The table lists the gap between filled and empty levels and change in volume per atom of 6 point defects in crystals that contain oxygen, calculated with PBEsol in the unnamed plane-wave code.

| crystal | crystal structure | defect | gap between filled and empty levels (eV) | change in volume (%) |
|---|---|---|---|---|
| Ca2Sn3O8 | C2/m | Ta-doped, cell of 26 atoms | 0.0 | 0.71 |
| Cu2O | Pn-3m | 12.5% N | 0.0 | -0.42 |
| ZnO | zinc blende | 3.7% Pb | 0.6 | 2.21 |
| SiO2 | P3_221 | Mg-doped, cell of 27 atoms | 0.4 | 9.28 |
| SnO2 | P4_2/mnm | Te-doped, cell of 24 atoms | 0.9 | 2.39 |
| MgVO3 | Cmcm | Bi-doped, cell of 40 atoms | 0.0 | -0.95 |

Crystals with a larger gap between filled and empty levels tend to have a larger change in volume per atom as well. One counterexample is ZnO with 3.7% Pb, whose gap between filled and empty levels of 0.6 eV is larger than that of Mg-doped SiO2 (0.4 eV), although its change in volume per atom, 2.21 %, is smaller than the 9.28 % of Mg-doped SiO2.